For 10 point defects in crystals that contain carbon, we calculated the change in volume per atom, density of states near the Fermi level and distance to the site's neighbours with PBEsol, using GPAW. The results are collected in the table.

| crystal | crystal structure | defect | change in volume (%) | DOS within 0.4 eV of the Fermi level (states/eV per atom) | mean distance to neighbours (Å) |
|---|---|---|---|---|---|
| Si3C | P-4m2 | 8.33% P, +1.2% biaxial strain in the (001) plane | -1.27 | 0.150 | 2.2923 |
| TaC | rock salt | Rh-doped, cell of 32 atoms | -0.25 | 0.364 | 2.2188 |
| TaSiC2 | P3m1 | 25% N, +4.5% biaxial strain in the (0001) plane | -2.09 | 0.433 | 2.0149 |
| Ti2CS | P6_3/mmc | Hf-doped, cell of 32 atoms | 1.44 | 0.290 | 2.2210 |
| VSi5C6 | P-4m2 | 20% Sb | 7.69 | 0.329 | 2.1081 |
| Ti2Ta3C5 | C2/m | 16.7% Nb | -0.01 | 0.300 | 2.2109 |
| NbSi3C4 | P3m1 | Ta-doped, cell of 32 atoms | -0.02 | 0.250 | 2.0772 |
| Ge7C | Cm | 3.57% Al | 0.04 | 0.126 | 2.4902 |
| Si8GeC7 | Pm | 14.3% As | 12.46 | 0.106 | 2.7419 |
| HfC | I4/mmm | 25% Sc, +0.5% biaxial strain in the (001) plane | -0.06 | 0.266 | 2.3184 |

- Of all crystals in the table, TaSiC2 with 25% N has the highest density of states near the Fermi level (0.433 states/eV per atom), and Si8GeC7 with 14.3% As has the lowest density of states near the Fermi level (0.106 states/eV per atom).
- The density of states near the Fermi level and the distance to the site's neighbours tend to move in opposite directions in this table, although not every pair of crystals follows the pattern.
- One exception is Rh-doped TaC, whose density of states near the Fermi level of 0.364 states/eV per atom is higher than the 0.250 states/eV per atom of Ta-doped NbSi3C4, whilst its distance to the site's neighbours, 2.2188 Å, is larger than 2.0772 Å.